Below are 14 films with (001) faces that contain indium. For each, work function and surface energy were computed with PBEsol in VASP.

```
crystal           crystal structure    film  work function (eV)  surface energy (J/m²)
SrIn2Pt(001)                   Cmcm  15.7 Å                 4.0                  1.014
InN(001)                  rock salt   7.0 Å                 4.3                  0.929
BeInN(001)                     Cmce  10.1 Å                 4.4                  1.630
GaIn3Bi4(001)                 I-42m  14.7 Å                 4.3                  0.275
InAs(001)                 rock salt  14.1 Å                 4.6                  0.456
InAu3BiSb(001)               P2_1/m   8.8 Å                 4.4                  0.467
InP(001)                  rock salt  13.7 Å                 4.6                  0.482
InBi(001)                    P4/nmm  14.6 Å                 4.4                  0.296
In(001)                        Cmce  10.1 Å                 3.9                  0.410
In2Cd(001)                     C2/m  15.2 Å                 3.9                  0.387
Ta4InTe4Se4(001)              F-43m  11.0 Å                 4.6                  0.286
GaIn2(001)                   I4/mmm  12.6 Å                 4.2                  0.459
In3Ru(001)                 P4_2/mnm   7.2 Å                 4.2                  1.470
In5Ag2(001)                    C2/m  21.3 Å                 4.0                  0.520
```

In this table the work function neither rises nor falls with the surface energy in any clear way. At the top for surface energy stands BeInN(001), with 1.630 J/m². At the bottom stands GaIn3Bi4(001), with 0.275 J/m².